## Calculated density of states at the Fermi level and elastic constant C12 of crystals of three elements

Calculated values of density of states at the Fermi level and elastic constant C12 are given below for 8 crystals of three elements. All calculations were performed with PBE in the unnamed plane-wave code.

<table>
<tr><th>crystal</th><th>structure</th><th>DOS at the Fermi level (states/eV per atom)</th><th>C12 (GPa)</th></tr>
<tr><td>LaB5C</td><td>P4mm</td><td>0.2</td><td>44.26</td></tr>
<tr><td>WMoO6</td><td>P4/mmm</td><td>0.0</td><td>44.88</td></tr>
<tr><td>AlNi6Sn2</td><td>P-62m</td><td>0.6</td><td>125.29</td></tr>
<tr><td>Cu6PtAs</td><td>Fm-3m</td><td>0.4</td><td>125.99</td></tr>
<tr><td>NiCu6Pt</td><td>Fm-3m</td><td>0.5</td><td>143.46</td></tr>
<tr><td>Ti2CN</td><td>P4/mmm</td><td>0.3</td><td>147.41</td></tr>
<tr><td>Ni2PdSn</td><td>Heusler</td><td>0.6</td><td>161.53</td></tr>
<tr><td>NbNiMo2</td><td>Heusler</td><td>1.7</td><td>199.45</td></tr>
</table>

At the top of the range in elastic constant C12 stands NbNiMo2 with 199.45 GPa. At the bottom stands LaB5C with 44.26 GPa. Where the elastic constant C12 is higher, the density of states at the Fermi level is usually higher too. One exception is given by Ti2CN and AlNi6Sn2, with values of elastic constant C12 of 147.41 GPa and 125.29 GPa and values of density of states at the Fermi level of 0.3 states/eV per atom and 0.6 states/eV per atom. Here the crystal with the higher elastic constant C12, Ti2CN, has the lower density of states at the Fermi level.